Calculations with PBE in SIESTA yielded the maximum zone-centre phonon frequency without LO shift, volume per atom, density of states near the Fermi level and longitudinal speed of sound of 12 crystals that contain zirconium, which are listed below.

```json
[
  {"crystal": "ZrNbCl6", "structure": "Fm-3m", "max. phonon at Γ, no LO shift (cm⁻¹)": 379.9, "volume per atom (Å³)": 29.803, "DOS within 0.2 eV of the Fermi level (states/eV per atom)": 0.66, "longitudinal speed of sound (km/s)": 5.727},
  {"crystal": "ZrTaCl6", "structure": "Fm-3m", "max. phonon at Γ, no LO shift (cm⁻¹)": 386.2, "volume per atom (Å³)": 29.459, "DOS within 0.2 eV of the Fermi level (states/eV per atom)": 0.54, "longitudinal speed of sound (km/s)": 5.221},
  {"crystal": "LaZrHf2", "structure": "Pmm2", "max. phonon at Γ, no LO shift (cm⁻¹)": 149.8, "volume per atom (Å³)": 25.533, "DOS within 0.2 eV of the Fermi level (states/eV per atom)": 1.19, "longitudinal speed of sound (km/s)": 3.423},
  {"crystal": "LuZrHf2", "structure": "Pmm2", "max. phonon at Γ, no LO shift (cm⁻¹)": 154.5, "volume per atom (Å³)": 23.815, "DOS within 0.2 eV of the Fermi level (states/eV per atom)": 0.80, "longitudinal speed of sound (km/s)": 3.861},
  {"crystal": "ZrHf", "structure": "R-3m", "max. phonon at Γ, no LO shift (cm⁻¹)": 120.9, "volume per atom (Å³)": 22.910, "DOS within 0.2 eV of the Fermi level (states/eV per atom)": 1.52, "longitudinal speed of sound (km/s)": 3.967},
  {"crystal": "ZrRu", "structure": "CsCl type", "max. phonon at Γ, no LO shift (cm⁻¹)": 183.9, "volume per atom (Å³)": 17.554, "DOS within 0.2 eV of the Fermi level (states/eV per atom)": 0.32, "longitudinal speed of sound (km/s)": 5.761},
  {"crystal": "ZrAl2Cu", "structure": "P4/nmm", "max. phonon at Γ, no LO shift (cm⁻¹)": 329.7, "volume per atom (Å³)": 16.828, "DOS within 0.2 eV of the Fermi level (states/eV per atom)": 0.42, "longitudinal speed of sound (km/s)": 5.970},
  {"crystal": "ZrCrMo2", "structure": "P2/m", "max. phonon at Γ, no LO shift (cm⁻¹)": 252.5, "volume per atom (Å³)": 16.169, "DOS within 0.2 eV of the Fermi level (states/eV per atom)": 0.86, "longitudinal speed of sound (km/s)": 5.671},
  {"crystal": "ZrIr3", "structure": "Cu3Au type", "max. phonon at Γ, no LO shift (cm⁻¹)": 206.5, "volume per atom (Å³)": 15.731, "DOS within 0.2 eV of the Fermi level (states/eV per atom)": 0.71, "longitudinal speed of sound (km/s)": 5.234},
  {"crystal": "ZrC", "structure": "rock salt", "max. phonon at Γ, no LO shift (cm⁻¹)": 424.6, "volume per atom (Å³)": 13.090, "DOS within 0.2 eV of the Fermi level (states/eV per atom)": 0.15, "longitudinal speed of sound (km/s)": 8.190},
  {"crystal": "ZrN", "structure": "rock salt", "max. phonon at Γ, no LO shift (cm⁻¹)": 477.9, "volume per atom (Å³)": 12.201, "DOS within 0.2 eV of the Fermi level (states/eV per atom)": 0.33, "longitudinal speed of sound (km/s)": 7.909},
  {"crystal": "ZrHfN2", "structure": "P4/mmm", "max. phonon at Γ, no LO shift (cm⁻¹)": 492.9, "volume per atom (Å³)": 12.006, "DOS within 0.2 eV of the Fermi level (states/eV per atom)": 0.30, "longitudinal speed of sound (km/s)": 6.622}
]
```

The longitudinal speed of sound tends to be lower where the density of states near the Fermi level is higher, although the trend is not strict. Not all crystals follow this pattern. The density of states near the Fermi level is higher for ZrCrMo2 (0.86 states/eV per atom) than for ZrTaCl6 (0.54 states/eV per atom), whereas the longitudinal speed of sound of ZrCrMo2 (5.671 km/s) is higher than that of ZrTaCl6 (5.221 km/s). Separating the 4 crystals that contain hafnium from the others gives mean values of the longitudinal speed of sound of 4.468 km/s and 6.210 km/s, respectively. The longitudinal speed of sound is highest for ZrC (8.190 km/s) and lowest for LaZrHf2 (3.423 km/s).